Calculated values of band gap and mean nearest-neighbour distance are reported here for 9 single layers. All calculations used PBE as implemented in GPAW.

\begin{tabular}{lrr}
\hline
crystal & band gap (eV) & mean nearest-neighbour distance (Å) \\
\hline
ScBi2SbTe6 & 0.907 & 2.9770 \\
Sn4TeSe2S5 & 0.000 & 2.6491 \\
Zr2TeSe2S & 0.000 & 2.6634 \\
Mg2ZnCl6 & 4.749 & 2.5034 \\
VRhSn2Te6 & 0.000 & 2.7337 \\
WMo2Te3S3 & 1.030 & 2.5246 \\
Si5GeP6 & 1.830 & 2.2903 \\
GeAs & 1.409 & 2.4800 \\
LuYCl6 & 5.168 & 2.6147 \\
\hline
\end{tabular}

- The largest mean nearest-neighbour distance in the table belongs to ScBi2SbTe6 (2.9770 Å), the smallest to Si5GeP6 (2.2903 Å).
- Crystals with a larger mean nearest-neighbour distance tend to have a smaller band gap.
- LuYCl6 and GeAs do not follow this tendency. LuYCl6 has the larger mean nearest-neighbour distance (2.6147 Å against 2.4800 Å), but its band gap is larger (5.168 eV against 1.409 eV).
- With almost equal mean nearest-neighbour distance values, 2.5034 Å for Mg2ZnCl6 and 2.5246 Å for WMo2Te3S3, the two differ clearly in band gap: 4.749 eV against 1.030 eV.